## Computed density of states near the Fermi level, degree of spin polarisation near the Fermi level and net spin moment per atom for a set of crystals with the Heusler structure

This table gives density of states near the Fermi level, degree of spin polarisation near the Fermi level and net spin moment per atom for 7 crystals with the Heusler structure. The values are not measured. They were calculated with HSE06, using the unnamed plane-wave code. Unlike the other columns, the mean atomic mass is fixed by the formula and needs no calculation.

\begin{tabular}{lrrrr}
\hline
crystal & DOS within 0.2 eV of the Fermi level (states/eV per atom) & mean atomic mass (u) & degree of spin polarisation (\%) & net moment per atom (μB) \\
\hline
FeCo2Pb & 0.37 & 95.23 & 40 & 1.573 \\
MnAlNi2 & 0.19 & 49.83 & 13 & 1.493 \\
GaFeCo2 & 0.72 & 60.86 & 65 & 1.461 \\
MnCo2Ge & 0.44 & 61.36 & 24 & 1.346 \\
MnAlCu2 & 0.28 & 52.25 & 21 & 1.045 \\
CrCo2Ge & 0.33 & 60.62 & 53 & 1.020 \\
Al2CoNi & 0.18 & 42.90 & 22 & 0.359 \\
\hline
\end{tabular}

As a rule of thumb for this table, the higher the density of states near the Fermi level, the higher the degree of spin polarisation near the Fermi level. Not every pair of crystals follows it. Compare MnCo2Ge and CrCo2Ge. MnCo2Ge has the higher density of states near the Fermi level, 0.44 states/eV per atom against 0.33 states/eV per atom. Its degree of spin polarisation near the Fermi level, however, is lower: 24 % against 53 %. For the 3 crystals that contain aluminium, the mean degree of spin polarisation near the Fermi level is 19 %, compared with 46 % for the others. Of all crystals in the table, GaFeCo2 has the highest degree of spin polarisation near the Fermi level and MnAlNi2 the lowest.